## Data set of band gap on the k-point mesh and maximum atomic spin moment for crystals of four elements

The band gap on the k-point mesh and maximum atomic spin moment given here for 11 crystals of four elements were obtained by calculation, using r2SCAN as implemented in VASP. Before these calculations, all structures were relaxed with a different method, PBE+U. Zero stands for any gap under 0.1 eV. The mean atomic mass in the table is not a result of the calculations. It follows directly from the chemical formula.

| crystal | gap on the k-point mesh (eV) | mean atomic mass (u) | max. spin moment of an atom (μB) |
|---|---|---|---|
| Ca2Mg2MnO5 (R-3m) | 2.7 | 26.37 | 4.5 |
| LiMnGaF6 (P321) | 3.2 | 27.29 | 4.6 |
| K2CaFeF7 (Imma) | 2.8 | 27.92 | 4.3 |
| KCrFeF6 (Imma) | 0.5 | 28.99 | 3.7 |
| VCu2SiO5 (P2_1) | 0.0 | 31.79 | 1.8 |
| K2Nb4Mn2O13 (C2/m) | 1.4 | 36.56 | 4.5 |
| BaFePO5 (C2) | 1.6 | 38.02 | 3.9 |
| LuV4Ag3O12 (C2/m) | 0.0 | 44.72 | 0.8 |
| Ba3Mn2WO9 (P6_3/mmc) | 0.0 | 56.65 | 3.8 |
| Ba3FeIr2O9 (P6_3/mmc) | 0.0 | 66.42 | 4.0 |
| CsMnTlO3 (Cmcm) | 1.3 | 73.37 | 2.7 |

The largest maximum atomic spin moment in the table belongs to LiMnGaF6, at 4.6 μB. The smallest belongs to LuV4Ag3O12, at 0.8 μB. Crystals with a larger band gap on the k-point mesh mostly have a larger maximum atomic spin moment as well, though not in every case. Not every pair follows the trend. CsMnTlO3, whose band gap on the k-point mesh is larger than that of Ba3FeIr2O9 (1.3 eV versus 0.0 eV), has a maximum atomic spin moment of 2.7 μB, which is smaller than the 4.0 μB found for Ba3FeIr2O9.